Using PBE+D4 within VASP 6.6.1, we calculated the band gaps of 9 crystals of space group P3m1 that contain sulfur. The results are collected in the table. The geometries used here were obtained from an earlier relaxation with PBE+D3(BJ). Unlike the other columns, the mean atomic mass is determined by the formula alone and not by the calculations.

| crystal | band gap (eV) | mean atomic mass (u) |
|---|---|---|
| In8Te2Se3S3 | 0.2 | 94 |
| Ga2Tl2Se3S | 0.0 | 102 |
| In2SeS | 0.5 | 85 |
| Al2Tl2Se3S | 0.5 | 91 |
| Ga2In2Se3S | 0.6 | 80 |
| Ga3InS4 | 1.3 | 57 |
| Ga3InSe3S | 0.6 | 74 |
| Ga2SeS | 1.1 | 63 |
| In4Se3S | 0.4 | 91 |

Among the crystals considered, Ga3InS4 has the largest band gap (1.3 eV), while Ga2Tl2Se3S has the smallest (0.0 eV). Crystals with a larger band gap tend to have a lower mean atomic mass. It is well established that PBE+D4 tends to underestimate band gaps relative to measurement.